### Electron affinity and mean nearest-neighbour distance of films with (110) faces that contain selenium

Using GPAW, the electron affinity and mean nearest-neighbour distance were calculated at the PBE level for 8 films with (110) faces that contain selenium, and the values are summarised in the following table.

```
crystal       crystal structure                    film  electron affinity (eV)  mean nearest-neighbour distance (Å)
PbSe(110)             rock salt                  13.2 Å                    3.75                                 2.90
BaSe(110)             rock salt                  18.9 Å                    2.26                                 3.25
SiSe2(110)                I-42d                   6.0 Å                    4.30                                 2.21
GaCuSe2(110)              I-42d                   8.0 Å                    4.15                                 2.39
GePbSe2(110)             P4/mmm                  11.9 Å                    3.59                                 2.71
CaSe(110)             rock salt                  10.5 Å                    2.58                                 2.91
Zn3Se2S(110)                  –  12 Å, S at the surface                    4.15                                 2.39
InCuSe2(110)              I-42d                   6.2 Å                    4.35                                 2.44
```

Crystals with a larger mean nearest-neighbour distance generally have a smaller electron affinity. The comparison of InCuSe2(110) with GaCuSe2(110) runs counter to this trend. Although InCuSe2(110) has the larger mean nearest-neighbour distance of the two (2.44 Å against 2.39 Å), its electron affinity is larger (4.35 eV against 4.15 eV).